Calculated Debye temperature, longitudinal speed of sound and entropy at 298 K of crystals that contain silicon

For 12 crystals that contain silicon, the Debye temperature, longitudinal speed of sound and entropy at 298 K were calculated with PBEsol, using Quantum ESPRESSO, and the results are collected in the table.

| crystal | elastic Debye temperature (K) | longitudinal speed of sound (km/s) | entropy at 298 K (J/(K·mol of atoms)) |
|---|---|---|---|
| Si3C5 (P-43m) | 1280.71 | 12.857 | 7.30 |
| SiGeO4 (I4_1md) | 890.42 | 9.468 | 11.22 |
| ZrHfSi2O8 (I-4m2) | 640.70 | 7.952 | 14.83 |
| CaSiO3 (R-3c) | 489.56 | 6.597 | 19.94 |
| WSi2 (I4/mmm) | 619.84 | 7.098 | 21.48 |
| TiSiSe (P4/nmm) | 541.08 | 6.758 | 23.91 |
| Si3Sn (P-4m2) | 411.29 | 6.138 | 25.61 |
| OsSi (CsCl type) | 450.56 | 5.918 | 25.92 |
| SiS2 (P3_221) | 322.59 | 4.893 | 25.93 |
| TaSiAs (P4/nmm) | 439.68 | 5.703 | 26.29 |
| SiGe7 (P-43m) | 373.41 | 5.287 | 30.54 |
| SrSi2 (P4_332) | 353.95 | 5.485 | 30.70 |

As a rule, where the entropy at 298 K is higher, the longitudinal speed of sound is lower. Compare SrSi2 with SiS2: although SrSi2 has the higher entropy at 298 K, 30.70 J/(K·mol of atoms) as opposed to 25.93 J/(K·mol of atoms), its longitudinal speed of sound (5.485 km/s) is higher than that of SiS2 (4.893 km/s). No crystal here exceeds SrSi2 in entropy at 298 K, which reaches 30.70 J/(K·mol of atoms), and none falls below Si3C5, which comes to 7.30 J/(K·mol of atoms).